This table collects calculated values of minimum direct gap and effective electron mass for 13 crystals of four elements. The calculations used rev-vdW-DF2 as implemented in VASP. The structures used here come from an earlier relaxation with PBE. The mean atomic mass in the table comes from the chemical formula, not from the calculations.

<table>
<tr><th>crystal</th><th>structure</th><th>minimum direct gap (eV)</th><th>mean atomic mass (u)</th><th>electron mass (mₑ)</th></tr>
<tr><td>LaYAl2O6</td><td>R32</td><td>4.6</td><td>38</td><td>1.3</td></tr>
<tr><td>NaLaHf2O6</td><td>I-42m</td><td>4.0</td><td>61</td><td>1.5</td></tr>
<tr><td>NaLaZr2O6</td><td>I-42m</td><td>3.7</td><td>44</td><td>1.3</td></tr>
<tr><td>BaZrAl2O6</td><td>R32</td><td>3.1</td><td>38</td><td>0.9</td></tr>
<tr><td>Ba3Nb2ZnO9</td><td>P-3m1</td><td>3.1</td><td>54</td><td>0.9</td></tr>
<tr><td>ZrAl2PbO6</td><td>R32</td><td>2.9</td><td>45</td><td>2.0</td></tr>
<tr><td>CaSn2PbO6</td><td>P4/mmm</td><td>2.1</td><td>58</td><td>0.2</td></tr>
<tr><td>TiSnPb2O6</td><td>P4mm</td><td>2.1</td><td>68</td><td>0.6</td></tr>
<tr><td>MgZnPbS3</td><td>Imm2</td><td>1.7</td><td>66</td><td>0.3</td></tr>
<tr><td>NaLaSn2O6</td><td>I-42m</td><td>1.7</td><td>50</td><td>0.3</td></tr>
<tr><td>YAl2In2N5</td><td>Cm</td><td>1.3</td><td>44</td><td>0.2</td></tr>
<tr><td>Y2Sc3GaN6</td><td>Cm</td><td>0.8</td><td>39</td><td>0.3</td></tr>
<tr><td>Y2Sc3AlN6</td><td>Cm</td><td>0.7</td><td>35</td><td>0.2</td></tr>
</table>

The effective electron mass broadly follows the minimum direct gap. The tendency does not hold for CaSn2PbO6 and Y2Sc3GaN6. Although the minimum direct gap is larger for CaSn2PbO6, at 2.1 eV compared with 0.8 eV, its effective electron mass of 0.2 mₑ is smaller than the 0.3 mₑ of Y2Sc3GaN6. Of all crystals in the table, LaYAl2O6 has the largest minimum direct gap, at 4.6 eV. The smallest minimum direct gap belongs to Y2Sc3AlN6, at 0.7 eV.